## Formation energy, mean nearest-neighbour distance and density in crystals of two elements

Calculations with PBEsol in Quantum ESPRESSO gave the formation energy, mean nearest-neighbour distance and density of 10 crystals of two elements. The table shows the results. Unlike the other columns, the mean atomic mass is not computed. It is fixed by the formula.

```
crystal,formation energy (eV/atom),mean atomic mass (u),mean nearest-neighbour distance (Å),density (g/cm³)
Si9Pb (I-4m2),0.14,46.0,2.3881,3.5
Zr3N4 (Fd-3m),-1.66,47.1,2.1223,5.8
ZnTe (NiAs type),-0.14,96.5,2.8340,7.0
Zr2Fe (I4/mcm),-0.17,79.4,2.6725,7.3
V3Ag (Cu3Au type),0.34,65.2,2.7023,7.8
CuSn2 (CdI2 type),0.07,100.3,2.6648,7.8
Ti3Ir (Pm-3n),-0.58,84.0,2.5511,9.2
Pd4Se (P-42_1c),-0.17,100.9,2.4548,10.9
NiPt (WC type),0.00,126.9,2.6030,16.2
Pt5Ir4 (I4/mmm),0.08,193.8,2.7200,22.1
```

Crystals with a higher mean atomic mass mostly have a higher density as well. ZnTe and V3Ag go against this trend. ZnTe has the higher mean atomic mass of the two, 96.5 u against 65.2 u. Yet its density is lower: 7.0 g/cm³ against 7.8 g/cm³. The atoms of ZnTe are heavier than those of V3Ag. They also take up more room, 22.76 Å³ per atom against 13.95 Å³. This is why ZnTe is still the less dense crystal. In this table, the density of Pt5Ir4 is the highest, at 22.1 g/cm³. That of Si9Pb is the lowest, at 3.5 g/cm³.